For 9 crystals that contain gallium, we calculated the minimum direct gaps with vdW-DF-cx, using Quantum ESPRESSO, and the results are collected in the table below. The calculations start from structures that had already been relaxed with PBE. The mean atomic mass is included for reference and is obtained from the formula alone, not from the calculations.

```
crystal,structure,mean atomic mass (u),minimum direct gap (eV)
GaAlN2,Cm,31.18,2.723
GaN,wurtzite,41.87,1.669
AlGa3P4,R3m,45.01,1.557
YGaN2,Cm,46.66,1.221
AlGaSb2N4,Pm,49.53,0.762
AlGaIn2N4,Pm,47.80,0.543
AlGaIn2N4,P3m1,47.80,0.372
GaCuAsCl,I2_12_12_1,60.91,0.257
GaInN2,P3m1,53.14,0.204
```

There is a broad tendency for the mean atomic mass to be lower in crystals whose minimum direct gap is larger. An exception is AlGaSb2N4: its minimum direct gap is larger than that of AlGaIn2N4 (P3m1) (0.762 eV against 0.372 eV), yet its mean atomic mass is higher (49.53 u against 47.80 u). The minimum direct gap ranges from 0.204 eV for GaInN2 up to 2.723 eV for GaAlN2. The mean minimum direct gap is 0.373 eV among the 3 crystals that contain indium and 1.365 eV among the rest.